### Calculated density and volume per atom across crystals that contain phosphorus

We compute the density and volume per atom of 9 crystals that contain phosphorus with SevenNet-0, using SevenNet 0.13.0, and collect the results in the table. We derive the mean atomic mass from the formula, not from the calculations.

```
crystal             density (g/cm³)  mean atomic mass (u)  volume per atom (Å³)
SiP2O7 (P6_3/m)                2.80                 20.20                 11.99
BaLi2MgP2O8 (P-3)              3.74                 26.10                 11.59
Mg6SbPN2 (P4/mmm)              3.46                 32.66                 15.67
Mg2CdCu3P4 (P-42m)             4.36                 47.56                 18.13
Al2Ga2As3P (R3m)               4.07                 56.14                 22.89
CdP2 (I4_122)                  4.15                 58.12                 23.28
V6As5P (P-62m)                 6.56                 59.27                 15.01
In3SbP2 (I-4m2)                4.94                 88.03                 29.58
BaAg2AsP (I4mm)                6.65                 91.79                 22.92
```

A larger volume per atom tends to go with a higher mean atomic mass in this set. An exception is Mg2CdCu3P4, whose volume per atom of 18.13 Å³ is larger than that of V6As5P (15.01 Å³), while its mean atomic mass, 47.56 u, is lower than that of V6As5P, 59.27 u. Al2Ga2As3P and BaAg2AsP have nearly the same volume per atom (22.89 Å³ and 22.92 Å³) but clearly different values of the mean atomic mass (56.14 u and 91.79 u). The 3 crystals that contain magnesium have a mean volume per atom of 15.13 Å³, the others one of 20.95 Å³.